## The volume per atom and band gap of crystals of space group Immm that contain nitrogen

For 12 crystals of space group Immm that contain nitrogen we compute the volume per atom and band gap with r2SCAN, using the unnamed code, and collect the results in the table below.

\begin{tabular}{lrr}
\hline
crystal & volume per atom (Å³) & band gap (eV) \\
\hline
Sc2TaN3O & 12.587 & 0.4 \\
Sc3Ga2N5 & 10.603 & 1.4 \\
Th2CoN3 & 14.077 & 0.0 \\
ZrTi2N3 & 10.420 & 0.0 \\
Zr2HfN3 & 11.905 & 0.0 \\
Zr3CN2 & 12.401 & 0.0 \\
Th2FeN3 & 14.056 & 0.0 \\
Ti3CN2 & 9.684 & 0.0 \\
YAl2N3 & 10.620 & 1.8 \\
AlIn2N3 & 11.252 & 1.4 \\
V3CN2 & 8.732 & 0.0 \\
Hf3CN2 & 11.897 & 0.0 \\
\hline
\end{tabular}

Th2CoN3 shows the largest volume per atom in the table (14.077 Å³), while V3CN2 shows the smallest (8.732 Å³). Knowing the volume per atom of a crystal in this table tells little about its band gap. Consider Sc3Ga2N5 and ZrTi2N3. Their volume per atom nearly coincides at 10.603 Å³ and 10.420 Å³, while the band gap takes the distinct values 1.4 eV and 0.0 eV.